Values of gap between filled and empty levels and maximum shift of a host atom for 6 point defects in crystals that contain oxygen. They were calculated in GPAW with PBEsol.

```
crystal	crystal structure	defect	gap between filled and empty levels (eV)	max. shift of a host atom (Å)
SiO2	I-42d	O vacancy, cell of 23 atoms	5.5	0.72
GeO2	P3_121	Ge vacancy, cell of 26 atoms	0.3	0.65
HfGeO4	Cmmm	O vacancy (next to 1 Ge and 2 Hf), −0.8% biaxial strain in the (010) plane, cell of 23 atoms	1.7	0.49
SrWO4	I4_1/a	W interstitial, cell of 25 atoms	1.1	0.47
MgZnGe2O6	R3	Zn interstitial, cell of 41 atoms	1.0	0.38
CdSnO3	R32	Sn vacancy, cell of 29 atoms	0.0	0.27
```

Gap between filled and empty levels and maximum shift of a host atom tend to rise together. Where the gap between filled and empty levels is larger, the maximum shift of a host atom is mostly larger. Compare the W interstitial in SrWO4 with the Ge vacancy in GeO2. The W interstitial in SrWO4 has the larger gap between filled and empty levels (1.1 eV against 0.3 eV), but its maximum shift of a host atom is smaller (0.47 Å against 0.65 Å). Gap between filled and empty levels ranges from 0.0 eV for the Sn vacancy in CdSnO3 to 5.5 eV for the O vacancy in SiO2.